This entry gives maximum gap near the Fermi level and maximum atomic spin moment for 20 lithium-doped crystals. The values come from r2SCAN calculations in VASP.

```
crystal	crystal structure	defect	max. gap near the Fermi level (eV)	max. spin moment of an atom (μB)
ZnSiN2	I-42d	Li-doped, cell of 32 atoms	3.75	0.132
SiC	P3m1	Li-doped, cell of 70 atoms	1.13	0.315
MgS	P6_3mc	Li-doped, cell of 48 atoms	3.90	0.156
BiFeO3	R3c	Li-doped, cell of 40 atoms	0.71	3.956
SiS2	I-42d	Li-doped, cell of 24 atoms	1.39	0.324
MgZnO2	R-3m	Li-doped, cell of 32 atoms	3.24	0.134
Ge3N4	P6_3/m	Li-doped, cell of 42 atoms	1.45	0.558
La2MgMnO6	R-3	Li-doped, cell of 40 atoms	2.70	2.700
Mg2AlIN2	I-4m2	Li-doped, cell of 30 atoms	2.47	0.125
SiO2	P4_2/mnm	Li-doped, cell of 24 atoms	5.95	0.306
BeO	P4_2/mnm	Li-doped, cell of 32 atoms	7.67	0.188
InGaZnO4	R3m	Li-doped, cell of 28 atoms	1.59	0.501
GaN	zinc blende	Li-doped, cell of 32 atoms	1.95	0.248
Cs2MgZnF6	Fm-3m	Li-doped, cell of 40 atoms	6.59	0.061
AlN	zinc blende	Li-doped, cell of 54 atoms	3.14	0.281
MgScGaO4	R3m	Li-doped, cell of 28 atoms	3.80	0.221
MgO2	Pa-3	Li-doped, cell of 48 atoms	4.43	0.075
GeNi2O4	spinel	Li-doped, cell of 28 atoms	1.47	1.629
MgSnO3	R-3	Li-doped, cell of 40 atoms	3.51	0.128
Al2O3	R-3c	Li-doped, cell of 40 atoms	6.87	0.244
```

There is a tendency here. Crystals with a larger maximum gap near the Fermi level usually have a smaller maximum atomic spin moment. An example that breaks the trend is Li-doped SiO2, whose maximum gap near the Fermi level of 5.95 eV is larger than the 2.47 eV of Li-doped Mg2AlIN2, but whose maximum atomic spin moment of 0.306 μB is larger than the 0.125 μB of Li-doped Mg2AlIN2. Li-doped Al2O3 against Li-doped MgSnO3 is likewise an exception. Maximum gap near the Fermi level: 6.87 eV for Li-doped Al2O3, 3.51 eV for Li-doped MgSnO3. Maximum atomic spin moment: 0.244 μB for Li-doped Al2O3, 0.128 μB for Li-doped MgSnO3. So Li-doped Al2O3 has the larger maximum gap near the Fermi level but the larger maximum atomic spin moment. Maximum atomic spin moment ranges from 0.061 μB for Li-doped Cs2MgZnF6 to 3.956 μB for Li-doped BiFeO3.